I calculated the maximum atomic spin moment and density of states near the Fermi level of 11 point defects in crystals that contain gold with PBEsol in Quantum ESPRESSO 7.5, and the table below lists the results.

```
crystal     crystal structure                               defect  max. spin moment of an atom (μB)  DOS within 0.4 eV of the Fermi level (states/eV per atom)
Mg2ZnAuSn2                R3m           Mn-doped, cell of 24 atoms                               3.9                                                        0.3
Cu7Ag2Au3               P-4m2                             14.3% Mn                               3.9                                                        0.4
CuAu3                  P4/mmm           Fe-doped, cell of 32 atoms                               3.1                                                        0.4
Mn2NiAuSb2                R3m  Sb-on-Au antisite, cell of 24 atoms                               3.7                                                        0.5
MnAuSb           half-Heusler           Cr-doped, cell of 24 atoms                               4.2                                                        0.5
TiAu4                    I4/m                                25% V                               2.0                                                        0.6
TiAu2                  I4/mmm           Zr-doped, cell of 27 atoms                               0.3                                                        0.7
MnAu                CsCl type  Mn-on-Au antisite, cell of 32 atoms                               3.8                                                        0.7
Mn2Co3Au3               P-4m2                             8.33% Ni                               3.6                                                        0.8
Co3Au              Cu3Au type         Au vacancy, cell of 31 atoms                               1.9                                                        1.2
V3Au                    Pm-3n           Cd-doped, cell of 32 atoms                               0.0                                                        1.4
```

In this set the maximum atomic spin moment is smallest for Cd-doped V3Au (0.0 μB) and largest for Cr-doped MnAuSb (4.2 μB). Crystals with a larger maximum atomic spin moment mostly have a lower density of states near the Fermi level, though not without exceptions. The Mn-on-Au antisite in MnAu does not fit this: its maximum atomic spin moment is larger than that of Fe-doped CuAu3 (3.8 μB against 3.1 μB), yet its density of states near the Fermi level is higher (0.7 states/eV per atom against 0.4 states/eV per atom). The 4 crystals that contain manganese have a mean maximum atomic spin moment of 3.8 μB, the others one of 2.2 μB.